For this part of the work we calculated the density of states near the Fermi level and Fermi velocity of 6 crystals that contain sulfur, using LDA+SOC as implemented in FLEUR MaX-R8.1, and the results are collected in the table below. The geometries entering these calculations come from an earlier relaxation with r2SCAN. The mean atomic mass in the table is not a result of the calculations but follows directly from the formula.

```
crystal  structure  DOS within 0.2 eV of the Fermi level (states/eV per atom)  mean Fermi velocity (×10⁵ m/s)  mean atomic mass (u)
VS       NiAs type                                                       0.78                            3.35                    42
NiS      NiAs type                                                       0.66                            3.40                    45
NbS      NiAs type                                                       0.68                            5.05                    62
ZnPbTeS     P4/mmm                                                       0.38                            5.15                   108
TaS      NiAs type                                                       0.62                            5.59                   107
SbS      NiAs type                                                       0.47                            7.95                    77
```

Of all the entries, SbS shows the highest Fermi velocity, namely 7.95 ×10⁵ m/s, and VS the lowest, namely 3.35 ×10⁵ m/s. The table suggests that a higher Fermi velocity goes, more often than not, with a higher mean atomic mass.

Against this trend, SbS combines a higher Fermi velocity than ZnPbTeS (7.95 ×10⁵ m/s versus 5.15 ×10⁵ m/s) with a mean atomic mass that is lower (77 u versus 108 u). NbS and ZnPbTeS have almost the same Fermi velocity (5.05 ×10⁵ m/s and 5.15 ×10⁵ m/s), yet their mean atomic mass differs clearly, at 62 u and 108 u. The values VS 3.35 ×10⁵ m/s, NbS 5.05 ×10⁵ m/s, TaS 5.59 ×10⁵ m/s show the Fermi velocity rising with every step down the group of the one element that changes.